## Calculated maximum atomic spin moments of crystals that contain cobalt

Below are 10 crystals that contain cobalt. Their maximum atomic spin moments were computed at the optB88-vdW level with SIESTA. The geometries used here come from an earlier relaxation with PBE. The calculations do not produce the mean atomic mass. That value is fixed by the composition of each crystal.

| crystal | structure | max. spin moment of an atom (μB) | mean atomic mass (u) |
|---|---|---|---|
| Co8SiGe3 | P-6m2 | 0.01 | 60 |
| Co2RhRu | P4/mmm | 1.04 | 80 |
| CoRh7Ru6 | P3m1 | 1.40 | 99 |
| Co3Ni4Cu | P2/m | 1.64 | 59 |
| Co3O4 | Fd-3m | 2.24 | 34 |
| Cd3CoS4 | Amm2 | 2.41 | 66 |
| Cd3CoSe3S | Amm2 | 2.44 | 83 |
| CoCO3 | R-3c | 2.56 | 24 |
| Mg2CdCo3O6 | P3m1 | 2.59 | 36 |
| FeCo6Pt7 | P4/mmm | 2.92 | 127 |

Of all the crystals, FeCo6Pt7 has the largest maximum atomic spin moment, with 2.92 μB. At the other end stands Co8SiGe3, with 0.01 μB. Plotting the maximum atomic spin moment against the mean atomic mass would give a scattered picture. In this table the two show no clear connection.